Listed here are 21 crystals of two elements with their densities of states near the Fermi level, calculated with PBEsol in GPAW. The mean atomic mass needs no calculation. It follows from the formula.

```
crystal,structure,DOS within 0.2 eV of the Fermi level (states/eV per atom),mean atomic mass (u)
AuHg3,Cu3Au type,0.381,199.69
PdBi2,C2/m,0.366,174.79
RhIr3,I4/mmm,0.994,169.89
ZrW2,cubic Laves,0.464,152.97
K2Au3,Immm,0.210,133.82
Ni2W3,Immm,0.708,133.78
La8Se,P-62m,1.420,132.25
Y3Au2,P4/mbm,1.234,132.13
TaGe,I4_1md,0.859,126.79
Co5Re3,Pmm2,1.003,106.66
HfP,rock salt,0.409,104.73
Cd7Si,P4/mmm,0.349,101.87
GeSn,wurtzite,0.043,95.67
Zr5Nb,Pmm2,1.142,91.50
SiSn,Cm,0.061,73.40
Co3Mo,P6_3/mmc,0.837,68.19
Co3Ni,P-6m2,0.957,58.87
V3Cr5,P4/mmm,0.610,51.60
Al3Rh,P-6m2,0.485,45.96
AlCu,Pmma,0.195,45.26
Be3Ga,P-6m2,0.203,24.19
```

The density of states near the Fermi level shows no clear trend with the mean atomic mass. Of all entries, La8Se has the highest density of states near the Fermi level (1.420 states/eV per atom). GeSn has the lowest (0.043 states/eV per atom).